Films with (010) faces: density of states near the Fermi level and work function

This table gives the density of states near the Fermi level and work function of 16 films with (010) faces as calculated with RPBE in SIESTA. The structures used here had been relaxed beforehand with a different method, PBE.

| crystal | crystal structure | film | DOS within 0.2 eV of the Fermi level (states/eV per atom) | work function (eV) |
|---|---|---|---|---|
| VNiPt(010) | Imm2 | 7.3 Å | 1.296 | 4.083 |
| Zr2CoP(010) | P2_1/m | 3.6 Å | 0.996 | 2.979 |
| Cs2ZrAsP(010) | Immm | 10.7 Å | 0.908 | 2.317 |
| FeNi(010) | P4/mmm | 3.6 Å | 1.337 | 3.973 |
| HfTiSi2(010) | Pmc2_1 | 15.4 Å | 0.623 | 3.524 |
| CoNiSiGe(010) | P2_1/m | 6.5 Å | 0.656 | 4.283 |
| ScNb2VB4(010) | Amm2 | 6.6 Å | 0.702 | 3.301 |
| FeCo(010) | Cmmm | 4.0 Å | 0.749 | 4.471 |
| AlCuPt(010) | Ima2 | 9.8 Å | 0.294 | 4.336 |
| Ni2SiGe(010) | P2_1/m | 6.8 Å | 0.439 | 4.287 |
| TaNb3O8(010) | Cmmm | 10.5 Å | 0.440 | 3.597 |
| CoAuSe4(010) | P2_1/c | 12.0 Å | 0.562 | 4.852 |
| ZrTiSi2(010) | Pmc2_1 | 10.4 Å | 0.735 | 3.335 |
| Ca2WN2(010) | C2/m | 7.8 Å | 0.400 | 2.309 |
| ZrHfTi2Si4(010) | – | 10 Å, Zr at the surface | 0.608 | 3.313 |
| Ta3CN2(010) | Amm2 | 9.2 Å | 0.482 | 4.080 |

In these data the work function does not follow the density of states near the Fermi level in any evident way. In the density of states near the Fermi level column, the top value is found for FeNi(010) and the bottom value for AlCuPt(010), 1.337 states/eV per atom and 0.294 states/eV per atom respectively.